**Crystals that contain tin, calculated formation energy, density and mean nearest-neighbour distance**

Table lists 7 crystals that contain tin with formation energy, density and mean nearest-neighbour distance, calculated with MACE-MPA-0 in MACE. Mean atomic mass is not a calculated result. It follows from the formula.

<table>
<tr><th>crystal</th><th>structure</th><th>formation energy (eV/atom)</th><th>density (g/cm³)</th><th>mean nearest-neighbour distance (Å)</th><th>mean atomic mass (u)</th></tr>
<tr><td>HfZnGeSnO6</td><td>R3</td><td>-2.066</td><td>7.0</td><td>2.0908</td><td>53.1</td></tr>
<tr><td>Sn4PbSe5</td><td>I4/mmm</td><td>-0.461</td><td>6.3</td><td>3.0085</td><td>107.7</td></tr>
<tr><td>SiSnSe4</td><td>P2_1/c</td><td>-0.134</td><td>5.2</td><td>2.5065</td><td>77.1</td></tr>
<tr><td>Be2GeSnSb4</td><td>I-4</td><td>0.044</td><td>5.3</td><td>2.5381</td><td>87.1</td></tr>
<tr><td>HfTi2SnO8</td><td>P3m1</td><td>-2.809</td><td>2.6</td><td>1.8536</td><td>43.4</td></tr>
<tr><td>Ni3Au2Sn2</td><td>C2/m</td><td>-0.024</td><td>11.0</td><td>2.5914</td><td>115.3</td></tr>
<tr><td>Ba2CaSn3O9</td><td>P4/mmm</td><td>-2.297</td><td>6.3</td><td>2.2312</td><td>54.3</td></tr>
</table>

Where the mean nearest-neighbour distance is larger, the mean atomic mass is mostly higher too. Sn4PbSe5 vs Ni3Au2Sn2: the mean nearest-neighbour distance of Sn4PbSe5 is larger (3.0085 Å vs 2.5914 Å), its mean atomic mass lower (107.7 u vs 115.3 u). Contrary to the trend. Sn4PbSe5 has the largest mean nearest-neighbour distance in the table, 3.0085 Å. HfTi2SnO8 has the smallest, 1.8536 Å.